The table below gives the density and volume per atom of 7 elemental crystals, calculated with B3LYP in the unnamed plane-wave code.

```json
[
  {"crystal": "Sb (Pm-3m)", "density (g/cm³)": 6.6, "volume per atom (Å³)": 30.5},
  {"crystal": "Mo (bcc)", "density (g/cm³)": 10.0, "volume per atom (Å³)": 15.9},
  {"crystal": "Hf (bcc)", "density (g/cm³)": 13.1, "volume per atom (Å³)": 22.6},
  {"crystal": "B (Pm-3m)", "density (g/cm³)": 2.7, "volume per atom (Å³)": 6.7},
  {"crystal": "Si (diamond)", "density (g/cm³)": 2.2, "volume per atom (Å³)": 20.7},
  {"crystal": "Al (fcc)", "density (g/cm³)": 2.6, "volume per atom (Å³)": 17.0},
  {"crystal": "Nb (bcc)", "density (g/cm³)": 8.6, "volume per atom (Å³)": 18.0}
]
```

Sorting the table by density does not put the volume per atom in any recognisable order. In these notes, density always means mean atomic mass over volume per atom. The conversion is simple: mass in u, volume in Å³, and a factor of 1.6605 for g/cm³. If we sort the table by volume per atom, Sb comes out on top with 30.5 Å³ and B at the bottom with 6.7 Å³.